This table gives the change in volume per atom and maximum gap near the Fermi level of 8 point defects in crystals that contain selenium. All values were calculated with PBEsol using SIESTA.

| crystal | crystal structure | defect | change in volume (%) | max. gap near the Fermi level (eV) |
|---|---|---|---|---|
| Zn3SeS2 | R3m | 25% Cl | 5.44 | 0.36 |
| Zn2SeS | P-4m2 | 12.5% Al, +0.5% biaxial strain in the (001) plane | 1.84 | 1.51 |
| Cd2SeS | P3m1 | 11.1% Cl | 1.73 | 0.75 |
| Cd2TeSe | Pmn2_1 | 12.5% I | 1.56 | 0.54 |
| Zn4SeS3 | P3m1 | 16.7% As | 1.55 | 0.35 |
| Zn2Cd2TeSe3 | P3m1 | 12.5% Al | 0.06 | 0.49 |
| CdHg6Te5Se2 | R3m | 20% Sb | −0.67 | 0.28 |
| Mg3Zn4Se4S3 | Imm2 | 12.5% P | −0.94 | 1.78 |

I obtain the largest maximum gap near the Fermi level for Mg3Zn4Se4S3 with 12.5% P, with 1.78 eV, and the smallest for CdHg6Te5Se2 with 20% Sb, with 0.28 eV. The maximum gap near the Fermi level and the change in volume per atom do not appear to be related in any clear way here. Separating the 5 crystals that contain sulfur from the rest gives mean maximum gaps near the Fermi level of 0.95 eV and 0.44 eV, respectively.